# Calculated density of states near the Fermi level, mean nearest-neighbour distance and work function for films that contain platinum

The following table gives density of states near the Fermi level, mean nearest-neighbour distance and work function for 10 films that contain platinum, as calculated by the unnamed code at the r2SCAN level.

| crystal | crystal structure | film | DOS within 0.2 eV of the Fermi level (states/eV per atom) | mean nearest-neighbour distance (Å) | work function (eV) |
|---|---|---|---|---|---|
| BaPtSi3(100) | I4mm | 4.4 Å | 0.508 | 2.62 | 3.41 |
| ThPt2B2C(100) | I4/mmm | 3.8 Å | 0.438 | 1.88 | 4.37 |
| Ni2PtRu3(100) | Pmma | 7.4 Å | 1.575 | 2.47 | 5.10 |
| PtAs(10-10) | NiAs type | 13.4 Å | 0.466 | 2.58 | 4.93 |
| PtSi(110) | Pnma | 9.1 Å | 0.302 | 2.37 | 4.86 |
| Al6NiCuPt2(11-20) | P3m1 | 8.3 Å | 0.326 | 2.46 | 4.83 |
| Pt3Rh(111) | Cu3Au type | 6.7 Å | 2.108 | 2.73 | 5.63 |
| Pt3O4(111) | Pm-3n | 8.1 Å | 0.811 | 1.94 | 5.54 |
| Pt4B(0001) | R-3m | 10.5 Å | 0.669 | 2.29 | 5.46 |
| Pd2Pt7(0001) | P-31m | 6.8 Å | 2.274 | 2.76 | 5.85 |

- In most cases, the larger the work function, the higher the density of states near the Fermi level.
- One exception: work function is 4.86 eV for PtSi(110) and 3.41 eV for BaPtSi3(100), while density of states near the Fermi level is 0.302 states/eV per atom for PtSi(110) and 0.508 states/eV per atom for BaPtSi3(100), so the density of states near the Fermi level of PtSi(110) is lower despite its larger work function.
- The largest value of work function belongs to Pd2Pt7(0001) (5.85 eV), the smallest to BaPtSi3(100) (3.41 eV).
- With work function values of 5.63 eV and 5.54 eV, Pt3Rh(111) and Pt3O4(111) are close in work function. Their density of states near the Fermi level differs clearly: 2.108 states/eV per atom against 0.811 states/eV per atom.